The 12 films that contain tin below are listed with their minimum direct gap, electron affinity and ionisation energy, computed by PBEsol in the unnamed code.

```
crystal	crystal structure	film	minimum direct gap (eV)	electron affinity (eV)	ionisation energy (eV)
Li2SnN2(11-20)	P-3m1	8.1 Å	0.71	3.67	4.32
Cd2SiSnP4(100)	I-4	14.4 Å	0.93	4.07	5.00
GeSn(11-20)	P3m1	8.6 Å, H-capped	0.51	3.95	4.46
Zn2GeSnAs4(100)	I-4	5.7 Å	0.18	4.81	4.97
Ca2SnO4(100)	Pbam	11.5 Å	1.90	3.79	5.64
SnPbO3(110)	Cmcm	6.2 Å	1.64	3.90	5.50
Si2GeSn(11-20)	R3m	8.1 Å, H-capped	1.03	3.53	4.56
Sn2S3(010)	Pnma	7.6 Å	1.66	4.17	5.81
SnSeS(110)	Imma	10.6 Å	0.52	5.31	5.82
SnC(11-20)	wurtzite	8.9 Å, H-capped	2.18	2.45	4.63
Ge2SnC3(010)	Imm2	5.0 Å, H-capped	2.55	1.92	4.41
ZnSnO3(001)	–	12 Å, O at the surface	1.69	6.13	7.77
```

ZnSnO3(001) has the highest ionisation energy in the table, 7.77 eV. The lowest is that of Li2SnN2(11-20), 4.32 eV. Crystals with a larger electron affinity tend to have a higher ionisation energy. An exception is Zn2GeSnAs4(100): its electron affinity is larger than that of Ca2SnO4(100) (4.81 eV against 3.79 eV), yet its ionisation energy is lower (4.97 eV against 5.64 eV). Another exception concerns Li2SnN2(11-20) and SnC(11-20). Although Li2SnN2(11-20) has a larger electron affinity than SnC(11-20) (3.67 eV against 2.45 eV), its ionisation energy is lower: 4.32 eV against 4.63 eV. For the 3 members that contain oxygen, the mean ionisation energy is 6.30 eV. For all other members it is 4.89 eV.